**Table: formation energy and net spin moment per atom for crystals that contain vanadium**

What follows are 7 crystals that contain vanadium with their formation energy and net spin moment per atom. Every value comes from our own LDA calculations in the unnamed code.

```
crystal,formation energy (eV/atom),net moment per atom (μB)
YV2CoH6 (Amm2),-0.31,0.08
TiVPb2Se6 (Pmm2),-0.52,0.10
VIrRu2O8 (Pm),-1.65,0.03
RbVFeO6 (Imma),-1.83,0.23
V2IrRuO8 (P2/m),-1.96,0.02
VTl4SnF12 (P-3m1),-2.47,0.06
NbVO4 (Cmmm),-2.81,0.28
```

We see no clear connection between the net spin moment per atom and the formation energy in these crystals. Of all the entries, NbVO4 has the largest net spin moment per atom, at 0.28 μB, and V2IrRuO8 has the smallest, at 0.02 μB.